The table we put together listed the elastic constant C12, density, formation energy and minimum optical phonon frequency of 15 crystals that contain indium, all calculated with MACE-MPA-0 in MACE.

| crystal | structure | C12 (GPa) | density (g/cm³) | formation energy (eV/atom) | min. optical phonon at Γ (cm⁻¹) |
|---|---|---|---|---|---|
| Al5InSbN5 | P3m1 | 96.19 | 4.5 | −0.88 | 44 |
| Zn2Al3InO8 | R-3m | 113.67 | 5.1 | −2.45 | 128 |
| In5Sb2As3 | I-4m2 | 22.86 | 5.4 | −0.18 | 37 |
| InAgSO | P3m1 | 44.12 | 5.5 | −0.54 | 16 |
| In6Sb5N | P31m | 39.15 | 5.8 | −0.04 | 42 |
| Ga4InAuSe8 | F-43m | 65.65 | 6.1 | −0.41 | 30 |
| ZnIn5 | R32 | 40.50 | 6.9 | 0.06 | 15 |
| La2LuInO6 | R3 | 110.96 | 7.1 | −3.13 | 111 |
| Mn2AlInCo4 | R-3m | 97.04 | 8.0 | −0.15 | 124 |
| Nb6GaIn | Pm-3 | 71.51 | 8.5 | −0.09 | 37 |
| In4CoAu | R-3m | 52.58 | 9.0 | −0.11 | 58 |
| InCoNiCu | F-43m | 146.87 | 9.1 | 0.16 | 106 |
| InAuO2 | R-3m | 66.54 | 9.2 | −1.11 | 85 |
| InFeAgPd | F-43m | 120.37 | 9.5 | 0.03 | 102 |
| Hf2InFe4As | R-3m | 100.19 | 11.1 | −0.11 | 78 |

InCoNiCu stood out with the highest elastic constant C12 of the set, 146.87 GPa, and In5Sb2As3 with the lowest elastic constant C12, 22.86 GPa. When we lined up elastic constant C12 against minimum optical phonon frequency, the crystals with a higher elastic constant C12 mostly had a higher minimum optical phonon frequency too, though not in every case. Ga4InAuSe8 and In6Sb5N were among the cases that broke the trend. With 65.65 GPa, Ga4InAuSe8 had an elastic constant C12 that was higher than the 39.15 GPa of In6Sb5N, and still its minimum optical phonon frequency of 30 cm⁻¹ was lower than the 42 cm⁻¹ of In6Sb5N. The 3 crystals that contain antimony had a mean elastic constant C12 of 52.73 GPa, compared with 85.83 GPa for the others.